### Crystals of two elements: density of states near the Fermi level and Fermi velocity

For 8 crystals of two elements, density of states near the Fermi level and Fermi velocity were calculated with r2SCAN using VASP 6.6.1. The results are given below. Atomic positions and cell parameters were taken from a preceding PBE relaxation.

\begin{tabular}{lrr}
\hline
crystal & DOS within 0.2 eV of the Fermi level (states/eV per atom) & mean Fermi velocity (×10⁵ m/s) \\
\hline
PrHg2 (P6/mmm) & 1.335 & 2.27 \\
Mg2Zn (I4/mmm) & 0.299 & 12.23 \\
TiMo2 (I4/mmm) & 0.781 & 4.81 \\
RhIr2 (CdI2 type) & 0.999 & 6.26 \\
Co3Rh (Cmmm) & 0.833 & 3.77 \\
TaNi2 (I4/mmm) & 0.406 & 4.39 \\
Pd2Rh (CdI2 type) & 1.879 & 2.94 \\
ScBi (rock salt) & 0.153 & 6.16 \\
\hline
\end{tabular}

Density of states near the Fermi level and Fermi velocity tend to move in opposite directions in this table. Compare RhIr2 (density of states near the Fermi level 0.999 states/eV per atom, Fermi velocity 6.26 ×10⁵ m/s) with TaNi2 (density of states near the Fermi level 0.406 states/eV per atom, Fermi velocity 4.39 ×10⁵ m/s). Here the crystal with the higher density of states near the Fermi level has the higher Fermi velocity. Fermi velocity ranges from 2.27 ×10⁵ m/s for PrHg2 to 12.23 ×10⁵ m/s for Mg2Zn.